Computed defect formation energy and maximum shift of a host atom, point defects in crystals that contain silicon

This page collects defect formation energy and maximum shift of a host atom for 14 point defects in crystals that contain silicon. All values come from PET-MAD-S 1.6 calculations in UPET 0.3.1.

| crystal | crystal structure | defect | defect formation energy (eV) | max. shift of a host atom (Å) |
|---|---|---|---|---|
| Si2Sn | P3m1 | Sn vacancy (site 2 of 2), cell of 23 atoms | 1.815 | 2.75 |
| Y10Si3Ge3 | P-62m | Y interstitial, cell of 33 atoms | 3.296 | 1.07 |
| HfSi4C5 | I-4 | C interstitial, cell of 41 atoms | 4.298 | 0.76 |
| Pd2Si | P-62m | Pd-on-Si antisite (site 1 of 2), cell of 27 atoms | 2.510 | 0.75 |
| SiGe3 | Cm | Ge vacancy (site 3 of 9), cell of 35 atoms | 3.170 | 0.59 |
| Pt2Si3 | P6_3/mmc | H interstitial, cell of 31 atoms | 1.097 | 0.41 |
| Si4Sn3C3 | R3m | C-on-Si antisite (next to 4 Si), cell of 30 atoms | −0.178 | 0.38 |
| Ga2CuSiN4 | P-6m2 | N vacancy (next to 3 Cu), cell of 31 atoms | −1.042 | 0.35 |
| TaSiC2 | P6_3mc | Si-on-Ta antisite, cell of 32 atoms | −0.103 | 0.16 |
| MoSi2 | P6_222 | Si vacancy, cell of 26 atoms | 0.966 | 0.14 |
| Co3Ni2Si10 | R-3m | Si vacancy (site 2 of 5), cell of 44 atoms | 2.042 | 0.07 |
| Al7Si | P4/mmm | Al-on-Si antisite, cell of 32 atoms | −0.711 | 0.05 |
| SiGe | zinc blende | Si-on-Ge antisite, cell of 32 atoms | −0.016 | 0.04 |
| SiGe7 | P3m1 | F interstitial, cell of 33 atoms | −2.230 | 0.02 |

For maximum shift of a host atom, the values run between 0.02 Å for the F interstitial in SiGe7 and 2.75 Å for the Sn vacancy in Si2Sn. The table shows a tendency for maximum shift of a host atom and defect formation energy to rise together. The tendency does not hold for the C-on-Si antisite in Si4Sn3C3 and the Si vacancy in Co3Ni2Si10. With 0.38 Å against 0.07 Å, the C-on-Si antisite in Si4Sn3C3 has the larger maximum shift of a host atom, yet its defect formation energy (−0.178 eV) is lower than that of the Si vacancy in Co3Ni2Si10 (2.042 eV).

All defects here carry no charge. We take their energies for atoms exchanged with the pure elements.